Below are 11 crystals of space group I4_1md that contain selenium. For each one, the table gives lattice parameter c, band gap and volume per atom. The values come from PBEsol calculations in VASP.

```json
[
  {"crystal": "V2SeO2", "c (Å)": 8.976, "band gap (eV)": 0.0, "volume per atom (Å³)": 14.33},
  {"crystal": "ScAgSeO", "c (Å)": 10.280, "band gap (eV)": 1.0, "volume per atom (Å³)": 16.98},
  {"crystal": "LuAgSeO", "c (Å)": 10.493, "band gap (eV)": 0.6, "volume per atom (Å³)": 17.87},
  {"crystal": "YAgSeO", "c (Å)": 10.604, "band gap (eV)": 0.8, "volume per atom (Å³)": 18.63},
  {"crystal": "GdAgSeO", "c (Å)": 10.668, "band gap (eV)": 0.7, "volume per atom (Å³)": 18.98},
  {"crystal": "Ga2TeSe2", "c (Å)": 10.695, "band gap (eV)": 1.6, "volume per atom (Å³)": 28.17},
  {"crystal": "Al2Se3", "c (Å)": 10.981, "band gap (eV)": 2.4, "volume per atom (Å³)": 27.22},
  {"crystal": "Ga2Se3", "c (Å)": 11.029, "band gap (eV)": 1.7, "volume per atom (Å³)": 27.51},
  {"crystal": "In2Se3", "c (Å)": 11.904, "band gap (eV)": 1.3, "volume per atom (Å³)": 33.51},
  {"crystal": "GdAgSeS", "c (Å)": 11.954, "band gap (eV)": 0.7, "volume per atom (Å³)": 22.71},
  {"crystal": "LaAgSeO", "c (Å)": 13.957, "band gap (eV)": 0.6, "volume per atom (Å³)": 19.52}
]
```

As a rule, a larger band gap comes with a larger volume per atom. The rule is not strict. Compare ScAgSeO with LaAgSeO. ScAgSeO has the larger band gap: 1.0 eV against 0.6 eV. Its volume per atom is smaller, though: 16.98 Å³ against 19.52 Å³.

Keep in mind that PBEsol usually gives band gaps smaller than the measured values.